## Density, band gap and volume per atom of crystals that contain calcium

Below, the density, band gap and volume per atom of 14 crystals that contain calcium are shown. These values were obtained from PBEsol calculations in VASP 6.6.1. No calculation gives the mean atomic mass. It is read from the formula.

| crystal | density (g/cm³) | band gap (eV) | volume per atom (Å³) | mean atomic mass (u) |
|---|---|---|---|---|
| CaHfCd6 (P4/mmm) | 8.542 | 0.000 | 21.702 | 112 |
| CaPd2As2 (P4/mmm) | 7.132 | 0.000 | 18.755 | 81 |
| Ca3In2Bi4 (Pnnm) | 6.921 | 0.000 | 31.610 | 132 |
| CaSn2PbSe6 (P4/mmm) | 5.603 | 0.000 | 28.407 | 96 |
| Ca3Zr3Sn2C2 (P-4m2) | 5.295 | 0.000 | 20.550 | 66 |
| CaGe2O5 (P-1) | 4.836 | 2.681 | 11.388 | 33 |
| CaGa2H2 (P-3m1) | 4.387 | 0.000 | 13.742 | 36 |
| SrCa3Nb2O9 (P-3m1) | 4.006 | 3.005 | 14.856 | 36 |
| CaMgTi2O6 (I-42m) | 4.000 | 2.313 | 10.632 | 26 |
| CaYGeH (P-6m2) | 3.895 | 0.000 | 21.597 | 51 |
| CaGe2 (rutile) | 3.299 | 0.000 | 31.093 | 62 |
| CaZnAsBr (R3m) | 3.265 | 0.000 | 33.091 | 65 |
| CaMgO2 (Pmn2_1) | 2.950 | 2.978 | 13.561 | 24 |
| SrCa6Sn (P4/mmm) | 2.541 | 0.000 | 36.498 | 56 |

When the crystals are compared, a larger volume per atom is usually matched by a smaller band gap. SrCa3Nb2O9 is an exception. Its volume per atom is larger than that of CaMgTi2O6 (14.856 Å³ against 10.632 Å³). Yet its band gap, 3.005 eV, is larger than that of CaMgTi2O6, 2.313 eV.